**Computed minimum direct gaps of crystals of space group P3m1**

The table below lists the minimum direct gaps of 14 crystals of space group P3m1, calculated with G0W0@PBE in VASP. All structures were first relaxed with r2SCAN+D3(BJ), and the properties were then calculated on those geometries. No calculation lies behind the mean atomic mass, which is determined by the composition given in the formula.

\begin{tabular}{lrr}
\hline
crystal & minimum direct gap (eV) & mean atomic mass (u) \\
\hline
W2TeSe2S & 1.2 & 114.2 \\
ScInTe3 & 1.3 & 108.5 \\
ZrHfSnSe6 & 1.6 & 95.8 \\
In4TeSeS2 & 0.8 & 91.2 \\
ZrHf2Se3S3 & 1.9 & 86.8 \\
ZrHfSe2S2 & 2.1 & 82.0 \\
Ga4TeSeS2 & 1.3 & 68.7 \\
Ga4Se3S & 2.1 & 68.5 \\
ZrSnSeS3 & 2.0 & 64.2 \\
ZrSnS4 & 2.5 & 56.4 \\
GeSnS4 & 1.7 & 53.3 \\
ScInS3 & 2.8 & 51.2 \\
TiSnS4 & 1.6 & 49.1 \\
Al4TeSeS2 & 2.3 & 47.3 \\
\hline
\end{tabular}

On the whole, the mean atomic mass runs against the minimum direct gap. Where the minimum direct gap is larger, the mean atomic mass is usually lower. Compare ZrHfSe2S2 with TiSnS4. The former has the larger minimum direct gap, 2.1 eV against 1.6 eV, but its mean atomic mass is higher, 82.0 u against 49.1 u. Ga4Se3S is also an exception when set beside GeSnS4, because its minimum direct gap of 2.1 eV is larger than the 1.7 eV of GeSnS4 while its mean atomic mass of 68.5 u is higher than the 53.3 u of GeSnS4. The minimum direct gap ranges from 0.8 eV for In4TeSeS2 to 2.8 eV for ScInS3.